Calculations with rVV10 in the unnamed plane-wave code supplied the shear modulus, maximum zone-centre phonon frequency without LO shift and formation energy shown here for 8 crystals of space group P2_1/m. The mean atomic mass needs no calculation beyond the formula itself.

\begin{tabular}{lrrrr}
\hline
crystal & mean atomic mass (u) & shear modulus (GPa) & max. phonon at Γ, no LO shift (cm⁻¹) & formation energy (eV/atom) \\
\hline
WMoTeS3 & 83.9 & 31.18 & 408.3 & -0.698 \\
WMoO6 & 47.0 & 48.40 & 1012.3 & -2.174 \\
PbH9C3I & 27.1 & 4.69 & 3110.2 & -0.129 \\
WSnTeS3 & 87.7 & 9.05 & 369.8 & -0.319 \\
HfIn2Se3 & 107.5 & 14.33 & 184.1 & -0.808 \\
MoO3 & 36.0 & 43.20 & 994.7 & -2.086 \\
ReWTeS3 & 99.0 & 26.80 & 383.5 & -0.442 \\
Sn3Se3S & 89.3 & 14.29 & 245.7 & -0.420 \\
\hline
\end{tabular}

Crystals with a higher maximum zone-centre phonon frequency without LO shift mostly have a lower mean atomic mass, though there are exceptions. WMoO6 and MoO3 run against this tendency: WMoO6 has the higher maximum zone-centre phonon frequency without LO shift of the two (1012.3 cm⁻¹ against 994.7 cm⁻¹), yet its mean atomic mass is higher (47.0 u against 36.0 u). Mean maximum zone-centre phonon frequency without LO shift: 351.8 cm⁻¹ for the 4 crystals that contain sulfur, 1325.3 cm⁻¹ for the others.